We compute the work function, mean nearest-neighbour distance and density of states near the Fermi level of 11 films that contain nickel with LDA, using SIESTA, and collect the results in the table below.

```
crystal          crystal structure                     film  work function (eV)  mean nearest-neighbour distance (Å)  DOS within 0.2 eV of the Fermi level (states/eV per atom)
AlNi(110)                        –  14 Å, Al at the surface                4.81                                 2.43                                                        0.5
NiGe(100)                     Pnma                   10.6 Å                4.72                                 2.33                                                        0.4
NiPtSi2(010)                Pmc2_1                   11.7 Å                4.79                                 2.30                                                        0.5
Fe2NiRu(110)                     –   8 Å, Ni at the surface                4.49                                 2.38                                                        1.5
In3Ni2(10-10)                P-3m1                   11.3 Å                4.48                                 2.55                                                        0.5
Ti2Al5Ni7(110)                   –  14 Å, Ti at the surface                3.99                                 2.44                                                        0.5
NiIrSi2(100)                Pmn2_1                    5.2 Å                4.89                                 2.28                                                        0.4
NiAs2(100)                    Pnnm                    9.5 Å                4.82                                 2.27                                                        0.3
BaNiAgP2(100)                I-4m2                    6.2 Å                3.18                                 2.44                                                        0.6
TiTaNi2Si4(100)                  –   8 Å, Ta at the surface                4.55                                 2.37                                                        0.5
VNi2(010)                     Immm                    7.0 Å                4.49                                 2.42                                                        1.2
```

The table spans work function values between 3.18 eV, for BaNiAgP2(100), and 4.89 eV, for NiIrSi2(100). A larger mean nearest-neighbour distance mostly goes with a smaller work function in this set. AlNi(110) and TiTaNi2Si4(100) illustrate a departure: the mean nearest-neighbour distance is 2.43 Å for AlNi(110) and 2.37 Å for TiTaNi2Si4(100), but the work function of AlNi(110) (4.81 eV) is larger than that of TiTaNi2Si4(100) (4.55 eV).